**Calculated mean nearest-neighbour distance and surface energy of films with (10-10) faces that contain magnesium**

Calculated with PET-MAD-S 1.6 in UPET, the mean nearest-neighbour distance and surface energy of 17 films with (10-10) faces that contain magnesium are collected in the table below.

| crystal | crystal structure | film | mean nearest-neighbour distance (Å) | surface energy (J/m²) |
|---|---|---|---|---|
| Mg2ZnO3(10-10) | P-3m1 | 10.4 Å | 1.982 | 2.85 |
| MgZnSe2(10-10) | P6_3mc | 10.8 Å | 2.432 | 0.53 |
| MgSe(10-10) | wurtzite | 3.7 Å | 2.489 | 0.39 |
| Mg2Cu3Si(10-10) | P6_3/mmc | 4.3 Å | 2.531 | 1.38 |
| MgAl2AgAu2(10-10) | P-3m1 | 11.6 Å | 2.636 | 1.22 |
| MgTe(10-10) | wurtzite | 7.9 Å | 2.721 | 0.33 |
| Mg5Au(10-10) | R32 | 7.7 Å | 2.778 | 0.71 |
| MgPb(10-10) | R-3m | 9.3 Å | 2.971 | 0.50 |
| Mg2Pb(10-10) | CdI2 type | 8.8 Å | 3.040 | 0.56 |
| Mg2Sn(10-10) | P-62m | 9.7 Å | 3.042 | 0.57 |
| LiMg2(10-10) | R32 | 6.3 Å | 3.049 | 0.74 |
| YMg2(10-10) | P6_3/mmc | 5.2 Å | 3.099 | 0.97 |
| Mg5Pb(10-10) | P-62m | 9.6 Å | 3.126 | 0.77 |
| Mg(10-10) | hcp | 16.5 Å | 3.142 | 0.69 |
| SrMg2(10-10) | P6_3/mmc | 5.6 Å | 3.232 | 0.57 |
| SrCaMg4(10-10) | P6_3mc | 16.5 Å | 3.302 | 0.63 |
| BaMg2(10-10) | P6_3/mmc | 11.3 Å | 3.334 | 0.47 |

Surface energy ranges from 0.33 J/m² for MgTe(10-10) up to 2.85 J/m² for Mg2ZnO3(10-10). In this set, knowing the surface energy of a crystal says little about its mean nearest-neighbour distance.